## Computed basal-plane lattice thermal conductivity at 300 K, elastic constant C33 and minimum optical phonon frequency for crystals that contain indium

What follows is a table of 6 crystals that contain indium with their basal-plane lattice thermal conductivity at 300 K, elastic constant C33 and minimum optical phonon frequency, each value calculated with PET-OMAD-S in UPET.

\begin{tabular}{lrrrr}
\hline
crystal & structure & basal-plane lattice thermal conductivity at 300 K (W/(m K)) & C33 (GPa) & min. optical phonon at Γ (cm⁻¹) \\
\hline
ScAlInN3 & P3m1 & 9.53 & 432.0 & 133 \\
YScInN3 & P3m1 & 9.00 & 324.9 & 106 \\
GaInN2 & R3m & 67.77 & 303.4 & 101 \\
Al2InSbAs2 & I-4m2 & 20.64 & 82.0 & 59 \\
AlIn2As3 & P3m1 & 15.42 & 108.1 & 38 \\
Ga2In5As7 & R3m & 11.88 & 104.0 & 25 \\
\hline
\end{tabular}

The highest elastic constant C33 belongs to ScAlInN3 and the lowest elastic constant C33 belongs to Al2InSbAs2, with values of 432.0 GPa and 82.0 GPa. The elastic constant C33 follows the minimum optical phonon frequency fairly well, in the sense that crystals whose minimum optical phonon frequency is higher mostly have a higher elastic constant C33 too. An example that does not follow the pattern is Al2InSbAs2, whose minimum optical phonon frequency of 59 cm⁻¹ exceeds the 38 cm⁻¹ of AlIn2As3, while the elastic constant C33 of Al2InSbAs2 (82.0 GPa) is lower than that of AlIn2As3 (108.1 GPa). Among the crystals that contain nitrogen, of which there are 3, the mean elastic constant C33 comes to 353.4 GPa. The other crystals have a mean of 98.0 GPa.